Values of density, mean nearest-neighbour distance and formation energy are given for 18 crystals that contain antimony. All were obtained from r2SCAN+SOC calculations performed with the unnamed plane-wave code. The calculations do not indicate which of these crystals can actually be made, and certain of them have been described only in theory.

| crystal | density (g/cm³) | mean nearest-neighbour distance (Å) | formation energy (eV/atom) |
|---|---|---|---|
| InAu2SnSb (P3m1) | 10.25 | 2.80 | -0.073 |
| TaSiSb (P4/nmm) | 10.06 | 2.70 | -0.313 |
| Lu3Sb2S (P-3m1) | 8.90 | 2.89 | -1.467 |
| LaAgBiSb (P4/nmm) | 8.63 | 3.08 | -0.794 |
| ThSbS (P4/nmm) | 8.46 | 2.90 | -1.543 |
| In2CuSbSe2 (I-4m2) | 5.67 | 2.58 | -0.400 |
| Y3Sb2S (P-3m1) | 5.59 | 2.97 | -1.674 |
| YScSb (P4/nmm) | 5.52 | 3.09 | -1.028 |
| CuSbS2 (R-3m) | 5.48 | 2.62 | -0.136 |
| In3SbAsP (P3m1) | 5.33 | 2.63 | -0.296 |
| Ga3InSb2AsP (Cm) | 5.29 | 2.49 | -0.299 |
| AlGa3Sb3P (Pmm2) | 4.94 | 2.56 | -0.285 |
| Al2InSb2As (Cm) | 4.68 | 2.57 | -0.334 |
| AlSb3PN3 (P3m1) | 4.61 | 2.16 | 0.179 |
| Li9Bi2Sb (Immm) | 4.54 | 2.86 | -0.643 |
| Al2GaSb2As (Cm) | 4.54 | 2.53 | -0.344 |
| B6SbP2N3 (P31m) | 4.13 | 1.73 | 0.121 |
| MgSiSbAs (I2_12_12_1) | 3.89 | 2.50 | -0.245 |

Of the crystals listed, YScSb has the largest mean nearest-neighbour distance (3.09 Å) and B6SbP2N3 the smallest (1.73 Å). In general, the formation energy is lower where the mean nearest-neighbour distance is larger. Contrary to this tendency, the formation energy of InAu2SnSb (-0.073 eV/atom) is higher than that of Al2GaSb2As (-0.344 eV/atom), even though the mean nearest-neighbour distance of InAu2SnSb (2.80 Å) is larger than that of Al2GaSb2As (2.53 Å). Although their mean nearest-neighbour distance is almost equal, 2.90 Å for ThSbS and 2.86 Å for Li9Bi2Sb, the two differ clearly in formation energy: -1.543 eV/atom against -0.643 eV/atom.